**Outward shift of the neighbours, defect formation energy and maximum shift of a host atom across point defects in crystals that contain indium**

So we have 10 point defects in crystals that contain indium. For each, the table shows the outward shift of the neighbours, defect formation energy and maximum shift of a host atom, calculated with MACE-MPA-0. The code was MACE.

| crystal | crystal structure | defect | mean outward shift of neighbours (Å) | defect formation energy (eV) | max. shift of a host atom (Å) |
|---|---|---|---|---|---|
| Al2GaInN4 | Pm | Al vacancy (site 1 of 2), cell of 31 atoms | 0.4 | 8.2 | 0.4 |
| YScInN3 | P3m1 | Y vacancy, cell of 23 atoms | 0.1 | 6.2 | 0.1 |
| ScAl2In3N6 | P3m1 | Al-on-In antisite (site 3 of 3), cell of 36 atoms | -0.2 | -3.3 | 0.3 |
| MnInCu4 | P6_3mc | Cu-on-Mn antisite, cell of 36 atoms | 0.0 | 0.2 | 0.1 |
| In2O3 | Ia-3 | In vacancy (site 1 of 2), cell of 39 atoms | 0.3 | 7.6 | 0.3 |
| GaIn3Cd2O8 | R-3m | Ga-on-In antisite, cell of 28 atoms | -0.1 | -0.5 | 0.1 |
| InBiSe3 | – | Se vacancy (next to 1 Bi and 2 In), sheet, cell of 19 atoms | 0.1 | 1.5 | 0.3 |
| Y2Sc2InN5 | R3m | Sc-on-Y antisite (site 1 of 2), cell of 30 atoms | -0.1 | -0.4 | 0.1 |
| GaInS2 | – | Ga vacancy, sheet, cell of 35 atoms | -0.5 | 2.1 | 1.3 |
| In2CdO4 | spinel | In vacancy, cell of 27 atoms | 0.2 | 8.1 | 0.2 |

Put the outward shift of the neighbours next to the defect formation energy. Mostly, when one goes up, so does the other. Here's an exception. The outward shift of the neighbours of the Ga-on-In antisite in GaIn3Cd2O8, -0.1 Å, is larger than the -0.5 Å of the Ga vacancy in GaInS2. Even so, the defect formation energy of the Ga-on-In antisite in GaIn3Cd2O8 is lower: -0.5 eV, where the Ga vacancy in GaInS2 has 2.1 eV. The outward shift of the neighbours runs from -0.5 Å for the Ga vacancy in GaInS2 up to 0.4 Å for the Al vacancy in Al2GaInN4. These are neutral defects. Any atom added or removed comes from or goes to the pure element.